## The maximum atomic orbital moment and maximum atomic spin moment of point defects in crystals that contain oxygen

The table below lists the maximum atomic orbital moment and maximum atomic spin moment of 11 point defects in crystals that contain oxygen, all calculated with PBEsol+SOC in VASP 6.6.1. Prior to the calculations reported here, each structure was relaxed with r2SCAN.

```
crystal  crystal structure                               defect  max. orbital moment of an atom (μB)  max. spin moment of an atom (μB)
HfSiO4            I4_1/amd           Cu-doped, cell of 48 atoms                                 0.10                              0.91
Li2O                  Pnma                              12.5% P                                 0.00                              0.29
La2O3                P-3m1                             5.56% Si                                 0.02                              0.45
LiNbO3                 R3c           Rh-doped, cell of 40 atoms                                 0.21                              0.94
YCuO2                 R-3m           Ti-doped, cell of 28 atoms                                 0.00                              0.76
CoPdO2                R-3m  Co-on-Pd antisite, cell of 28 atoms                                 0.24                              1.60
MgAl2O4               Cmcm           Fe-doped, cell of 42 atoms                                 0.07                              3.53
MgO              rock salt           Cr-doped, cell of 54 atoms                                 0.04                              3.55
HfO2                P2_1/c                               25% Cd                                 0.01                              0.42
Mg6NiO8              Fm-3m    Mg interstitial, cell of 31 atoms                                 0.11                              0.78
PbO2                  Pbcn           In-doped, cell of 24 atoms                                 0.00                              0.36
```

In most cases a larger maximum atomic orbital moment goes with a larger maximum atomic spin moment. Rh-doped LiNbO3 and Cr-doped MgO are a case where the tendency fails, since Rh-doped LiNbO3 has the larger maximum atomic orbital moment (0.21 μB compared with 0.04 μB) but a maximum atomic spin moment that is smaller (0.94 μB compared with 3.55 μB). A further exception is found with HfO2 with 25% Cd and Ti-doped YCuO2. Here HfO2 with 25% Cd has the larger maximum atomic orbital moment (0.01 μB against 0.00 μB), yet its maximum atomic spin moment is smaller than that of Ti-doped YCuO2 (0.42 μB against 0.76 μB).